Calculated change in volume per atom, distance to the site's neighbours and maximum gap near the Fermi level are given for 9 gallium-doped crystals. The calculations were done with GFN1-xTB in tblite.

```
crystal,crystal structure,defect,change in volume (%),mean distance to neighbours (Å),max. gap near the Fermi level (eV)
BP,wurtzite,"Ga-doped, cell of 36 atoms",4.543,2.26,2.2
SiGe,zinc blende,"Ga-doped, cell of 32 atoms",0.788,2.54,0.3
Si5Ge3,Cm,"Ga-doped, cell of 32 atoms",0.658,2.52,0.2
BN,wurtzite,"Ga-doped, cell of 72 atoms",2.593,1.80,8.9
C,I4_1/amd,"Ga-doped, −1% biaxial strain in the (001) plane, cell of 32 atoms",3.740,1.83,4.9
Si5SnC6,Cm,"Ga-doped, cell of 24 atoms",1.563,2.07,1.6
SiC,Imm2,"Ga-doped, cell of 30 atoms",0.982,2.20,0.7
Si4SnC5,P3m1,"Ga-doped, cell of 30 atoms",1.228,2.11,1.9
SiN2,Pa-3,"Ga-doped, cell of 24 atoms",2.659,2.06,5.2
```

On the whole, the distance to the site's neighbours is smaller in crystals whose maximum gap near the Fermi level is larger. The trend is not without exceptions. One exception is Ga-doped BP compared with Ga-doped Si5SnC6: Ga-doped BP has the larger maximum gap near the Fermi level of the two (2.2 eV against 1.6 eV), yet its distance to the site's neighbours is larger (2.26 Å against 2.07 Å). Averaged over the 6 crystals that contain silicon, the maximum gap near the Fermi level is 1.6 eV. Averaged over the others, it is 5.3 eV. Of all entries, the maximum gap near the Fermi level of Ga-doped BN is largest (8.9 eV). That of Ga-doped Si5Ge3 is smallest (0.2 eV).